**Calculated maximum atomic spin moment and formation energy of crystals of space group R-3m**

Below are 10 crystals of space group R-3m with their maximum atomic spin moment and formation energy, as calculated using the unnamed code with PBE.

| crystal | max. spin moment of an atom (μB) | formation energy (eV/atom) |
|---|---|---|
| Co2Au3 | 1.894 | 0.263 |
| Au4Ru | 0.903 | 0.200 |
| GdYBi2 | 6.946 | −0.926 |
| GdYSb2 | 6.951 | −1.178 |
| Mn2HgIr4Ge | 3.416 | 0.019 |
| Mn3SnP | 2.671 | 0.028 |
| Fe4Pd3 | 2.869 | 0.042 |
| GdYAs2 | 6.935 | −1.556 |
| Ni3Sn | 0.675 | 0.336 |
| GdYP2 | 6.927 | −1.651 |

At the top of the maximum atomic spin moment range sits GdYSb2 with 6.951 μB. At the bottom is Ni3Sn with 0.675 μB. Maximum atomic spin moment and formation energy tend to move in opposite directions here, with some exceptions. One exception: GdYBi2 has the larger maximum atomic spin moment (6.946 μB against 6.927 μB for GdYP2), yet its formation energy (−0.926 eV/atom) is higher than that of GdYP2 (−1.651 eV/atom).